### Mean nearest-neighbour distance, formation energy and density for a set of crystals of space group I-4m2 that contain sulfur

The mean nearest-neighbour distance, formation energy and density given below were computed for 14 crystals of space group I-4m2 that contain sulfur at the PET-OMat-S level, with UPET used for all runs.

| crystal | mean nearest-neighbour distance (Å) | formation energy (eV/atom) | density (g/cm³) |
|---|---|---|---|
| GeBi2Te2S2 | 2.849 | -0.0696 | 6.7 |
| Pb5Te2S3 | 2.962 | -0.3269 | 5.6 |
| GeSb2Te2S2 | 2.811 | -0.0108 | 5.6 |
| Pb5SeS4 | 2.882 | -0.3953 | 5.5 |
| GeAs2Te2S2 | 2.701 | 0.1263 | 5.4 |
| GeBiSbS4 | 2.752 | -0.1703 | 5.2 |
| Cd5Se3S2 | 2.624 | -0.6284 | 5.1 |
| Cd3TeS2 | 2.636 | -0.5577 | 5.0 |
| ZnCd2SeS2 | 2.501 | -0.6681 | 4.8 |
| Zn3Se2S | 2.430 | -0.7391 | 4.8 |
| Zn2CdSeS2 | 2.431 | -0.7136 | 4.6 |
| Sc2GeTe2S2 | 2.702 | -0.9582 | 4.6 |
| Zn5SeS4 | 2.375 | -0.7930 | 4.3 |
| Mg5Te2S3 | 2.582 | -1.1659 | 2.9 |

A higher formation energy mostly goes together with a higher density in this table. An exception is found for GeAs2Te2S2 and Pb5Te2S3: GeAs2Te2S2 has the higher formation energy of the two (0.1263 eV/atom against -0.3269 eV/atom), yet its density is lower (5.4 g/cm³ against 5.6 g/cm³). The series GeAs2Te2S2 0.1263 eV/atom, GeSb2Te2S2 -0.0108 eV/atom, GeBi2Te2S2 -0.0696 eV/atom differs only in one element, taken from successive rows of the same group. The formation energy falls steadily along it.